# Values of band gap and volume per atom calculated for crystals that contain fluorine

The band gap and volume per atom reported here for 15 crystals that contain fluorine are calculated values. They were obtained with the unnamed code, using PBE.

| crystal | band gap (eV) | volume per atom (Å³) |
|---|---|---|
| Hf3Ta2F (P4/mmm) | 0.0 | 18.9 |
| BaMgSbF (P4/nmm) | 1.2 | 26.5 |
| Zn3F (Cmmm) | 0.0 | 14.4 |
| NaF (Cm) | 5.4 | 14.1 |
| MgF2 (Imm2) | 5.8 | 11.3 |
| PtF2 (P-3m1) | 0.0 | 11.0 |
| PtF3 (Cu3Au type) | 0.0 | 10.8 |
| PbF2 (Imm2) | 4.4 | 18.0 |
| Ca2F3 (R-3m) | 0.0 | 18.8 |
| GeF5 (P6/mmm) | 0.0 | 18.0 |
| CuF3 (Fmm2) | 0.3 | 13.6 |
| Rb2FeCuF6 (Fm-3m) | 1.6 | 15.6 |
| NaF (Pm-3n) | 5.2 | 20.9 |
| LiSnF3 (R3m) | 3.9 | 14.6 |
| Cs3LaF2 (P6/mmm) | 0.0 | 38.1 |

Although the volumes per atom of Zn3F and LiSnF3 are almost equal, at 14.4 Å³ and 14.6 Å³, their band gaps are clearly different, at 0.0 eV and 3.9 eV. A systematic dependence of the band gap on the volume per atom cannot be identified from these data.

Band gaps from PBE tend to be smaller than measured band gaps.